Volumes per atom of crystals that contain lanthanum

This table covers 10 crystals that contain lanthanum. The columns give volumes per atom, calculated with PET-OMAD-S in UPET. The column for mean atomic mass is not a result of the calculations. It is taken from the formula.

\begin{tabular}{lrrr}
\hline
crystal & structure & volume per atom (Å³) & mean atomic mass (u) \\
\hline
KLaTi2O6 & Pmm2 & 12.01 & 37 \\
LaSc3N4 & I4/mmm & 13.06 & 41 \\
LaCO & C2/m & 17.03 & 56 \\
LaSc2S4I & P4/mmm & 29.95 & 60 \\
LaYN2 & P4/mmm & 16.39 & 64 \\
LaSi2 & P4\_132 & 21.56 & 65 \\
LaN & rock salt & 18.47 & 76 \\
LaRu2 & cubic Laves & 18.39 & 114 \\
LaY & WC type & 32.79 & 114 \\
LaSn2 & Cmmm & 27.49 & 125 \\
\hline
\end{tabular}

Sorted by mean atomic mass, the crystals show a mostly rising volume per atom. A crystal with a higher mean atomic mass usually has a larger volume per atom. LaRu2 and LaSc2S4I break the trend. The mean atomic mass is higher for LaRu2 (114 u) than for LaSc2S4I (60 u). The volume per atom is smaller for LaRu2 (18.39 Å³) than for LaSc2S4I (29.95 Å³). The volume per atom is largest for LaY (32.79 Å³) and smallest for KLaTi2O6 (12.01 Å³). Of the crystals in the table, 3 contain nitrogen. Mean volume per atom of this group: 15.97 Å³. Mean volume per atom of the others: 22.75 Å³.